## Computed product of resistivity and mean free path and formation energy of selected crystals of two elements

The table lists the product of resistivity and mean free path and formation energy of 9 crystals of two elements, calculated with PBE in VASP.

```
crystal	structure	resistivity × mean free path (×10⁻¹⁶ Ω m²)	formation energy (eV/atom)
TaN	P-62m	34.96	-1.18
V3S2	R32	14.02	-0.48
Ni3S2	R32	19.26	-0.38
MnPt3	Cu3Au type	7.72	-0.36
CaPb3	Cu3Au type	20.67	-0.34
Al3Co	R-3m	9.55	-0.17
W4Mo	I4/mmm	8.18	0.00
Cu3Rh	R-3m	8.02	0.03
Co3Rh	P-6m2	6.70	0.05
```

- The lowest formation energy in the table is that of TaN (-1.18 eV/atom), and the highest formation energy is that of Co3Rh (0.05 eV/atom).
- In most cases, the product of resistivity and mean free path is smaller where the formation energy is higher.
- CaPb3 and V3S2 run counter to this trend. The formation energy is -0.34 eV/atom for CaPb3 and -0.48 eV/atom for V3S2, whereas the product of resistivity and mean free path is 20.67 ×10⁻¹⁶ Ω m² and 14.02 ×10⁻¹⁶ Ω m², so that the product of resistivity and mean free path of CaPb3 is larger despite its higher formation energy.